The following table gives maximum shift of a host atom and outward shift of the neighbours for each of 11 point defects in crystals that contain tungsten, as calculated at the EAM level in LAMMPS.

\begin{tabular}{lrrrr}
\hline
crystal & crystal structure & defect & max. shift of a host atom (Å) & mean outward shift of neighbours (Å) \\
\hline
Ta8W & I4/mmm & W-on-Ta antisite (14-fold site), cell of 27 atoms & 0.043 & -0.01 \\
ZrW2 & cubic Laves & Zr-on-W antisite, cell of 24 atoms & 0.042 & 0.04 \\
TaW & CsCl type & Ta-on-W antisite, cell of 32 atoms & 0.031 & -0.01 \\
WMo8 & I4/mmm & W-on-Mo antisite (next to 8 Mo), cell of 27 atoms & 0.005 & 0.00 \\
TaW6Mo & R-3m & Mo-on-W antisite (next to 3 Mo, 1 Ta and 4 W), cell of 32 atoms & 0.006 & 0.00 \\
TiW7 & P2/m & W-on-Ti antisite, cell of 32 atoms & 0.044 & 0.00 \\
WMo & CsCl type & Mo vacancy, cell of 31 atoms & 0.056 & -0.05 \\
WMo3 & R-3m & Mo-on-W antisite, cell of 32 atoms & 0.005 & 0.00 \\
TaWMo & I4mm & W vacancy, cell of 26 atoms & 0.097 & -0.01 \\
W3Mo5 & C2/m & W vacancy (next to 5 Mo and 3 W), cell of 31 atoms & 0.083 & -0.06 \\
TiW & Cmmm & Ti vacancy, cell of 31 atoms & 0.130 & -0.09 \\
\hline
\end{tabular}

There is a general tendency for the outward shift of the neighbours to be smaller in crystals whose maximum shift of a host atom is larger. An exception is found in the W-on-Ti antisite in TiW7 and the Ta-on-W antisite in TaW. The maximum shift of a host atom is 0.044 Å for the W-on-Ti antisite in TiW7 and 0.031 Å for the Ta-on-W antisite in TaW, so the W-on-Ti antisite in TiW7 has the larger maximum shift of a host atom, while its outward shift of the neighbours, 0.00 Å, is larger than that of the Ta-on-W antisite in TaW, -0.01 Å.